Maximum gap near the Fermi level and maximum atomic spin moment for point defects in crystals that contain gallium

Below are maximum gap near the Fermi level and maximum atomic spin moment of 12 point defects in crystals that contain gallium, all computed with PBE in GPAW. The structures used here were relaxed with PBEsol in advance.

```
crystal      crystal structure                                            defect  max. gap near the Fermi level (eV)  max. spin moment of an atom (μB)
ZnGa2O4                 spinel                        Mn-doped, cell of 28 atoms                                 0.8                             4.275
GaInO3                     R3c                                            25% Mo                                 2.2                             2.277
Cs2LiGaH4F2               C2/m                        Ti-doped, cell of 40 atoms                                 1.1                             0.687
InGaZnO4                   R3m                      In vacancy, cell of 27 atoms                                 1.6                             0.305
Al2GaInO6                   R3                        Pb-doped, cell of 40 atoms                                 1.6                             0.214
AlGa2InO6                   R3                        Pb-doped, cell of 40 atoms                                 1.4                             0.208
Al5GaP6                   P3m1        Al vacancy (site 3 of 5), cell of 35 atoms                                 1.2                             0.190
Al3Ga2InN6                P3m1                        Pb-doped, cell of 36 atoms                                 0.5                             0.141
Al3GaB2N6                   Cm                        Sn-doped, cell of 36 atoms                                 2.4                             0.126
AlGa3O6                     Cm                                          16.7% Zn                                 2.7                             0.098
MgAlGaO4                   R3m               Mg-on-Al antisite, cell of 28 atoms                                 3.1                             0.073
GaAlP2                    P3m1  Al-on-P antisite (site 4 of 6), cell of 36 atoms                                 0.6                             0.006
```

The maximum atomic spin moment is largest for Mn-doped ZnGa2O4, at 4.275 μB, and smallest for the Al-on-P antisite in GaAlP2, at 0.006 μB. In this table, maximum atomic spin moment and maximum gap near the Fermi level show no clear relation. For the 8 crystals that contain aluminium, the mean maximum atomic spin moment comes to 0.132 μB. The remaining crystals give 1.886 μB.